Table of maximum shift of a host atom, defect formation energy and outward shift of the neighbours for gallium vacancies

The table below lists the maximum shift of a host atom, defect formation energy and outward shift of the neighbours of 11 gallium vacancies, all calculated with LDA in VASP 6.6.1.

```json
[
  {"crystal": "GaInN2", "crystal structure": "P3m1", "defect": "Ga vacancy (site 1 of 3), cell of 35 atoms", "max. shift of a host atom (Å)": 0.4, "defect formation energy (eV)": 7.661, "mean outward shift of neighbours (Å)": 0.3},
  {"crystal": "AlGa4InN6", "crystal structure": "Cm", "defect": "Ga vacancy (site 4 of 4), cell of 35 atoms", "max. shift of a host atom (Å)": 0.3, "defect formation energy (eV)": 7.860, "mean outward shift of neighbours (Å)": 0.2},
  {"crystal": "Ga3AlN4", "crystal structure": "P3m1", "defect": "Ga vacancy (site 2 of 3), cell of 31 atoms", "max. shift of a host atom (Å)": 0.2, "defect formation energy (eV)": 7.972, "mean outward shift of neighbours (Å)": 0.2},
  {"crystal": "GaAlN2", "crystal structure": "P3m1", "defect": "Ga vacancy, cell of 35 atoms", "max. shift of a host atom (Å)": 0.2, "defect formation energy (eV)": 8.160, "mean outward shift of neighbours (Å)": 0.2},
  {"crystal": "Mg2AlGa3O8", "crystal structure": "Imm2", "defect": "Ga vacancy (6-fold site), cell of 27 atoms", "max. shift of a host atom (Å)": 0.2, "defect formation energy (eV)": 9.822, "mean outward shift of neighbours (Å)": 0.1},
  {"crystal": "GaP", "crystal structure": "R-3m", "defect": "Ga vacancy, cell of 27 atoms", "max. shift of a host atom (Å)": 0.5, "defect formation energy (eV)": 3.027, "mean outward shift of neighbours (Å)": 0.0},
  {"crystal": "Ga3AsP2", "crystal structure": "I-4m2", "defect": "Ga vacancy (next to 4 P), cell of 29 atoms", "max. shift of a host atom (Å)": 0.2, "defect formation energy (eV)": 4.203, "mean outward shift of neighbours (Å)": -0.2},
  {"crystal": "GaInAs2", "crystal structure": "P-4m2", "defect": "Ga vacancy, cell of 31 atoms", "max. shift of a host atom (Å)": 0.3, "defect formation energy (eV)": 3.212, "mean outward shift of neighbours (Å)": -0.3},
  {"crystal": "AlGa3Sb4", "crystal structure": "R3m", "defect": "Ga vacancy (site 1 of 3), cell of 31 atoms", "max. shift of a host atom (Å)": 0.4, "defect formation energy (eV)": 1.922, "mean outward shift of neighbours (Å)": -0.3},
  {"crystal": "Ga3SbAsP", "crystal structure": "P3m1", "defect": "Ga vacancy (next to 1 As and 3 Sb), cell of 23 atoms", "max. shift of a host atom (Å)": 0.4, "defect formation energy (eV)": 1.478, "mean outward shift of neighbours (Å)": -0.4},
  {"crystal": "Ga2SbAs", "crystal structure": "P-4m2", "defect": "Ga vacancy (next to 2 As and 2 Sb), cell of 23 atoms", "max. shift of a host atom (Å)": 0.6, "defect formation energy (eV)": 2.371, "mean outward shift of neighbours (Å)": -0.4}
]
```

Of the crystals listed, 4 contain nitrogen. Their outward shift of the neighbours averages 0.2 Å, against −0.2 Å for the remaining ones. Broadly, where the outward shift of the neighbours is larger, the defect formation energy is higher too. The Ga vacancy in GaInN2 and the Ga vacancy in Mg2AlGa3O8 run against this pattern. The Ga vacancy in GaInN2 has the larger outward shift of the neighbours (0.3 Å vs. 0.1 Å), and still its defect formation energy, 7.661 eV, is lower than the 9.822 eV found for the Ga vacancy in Mg2AlGa3O8.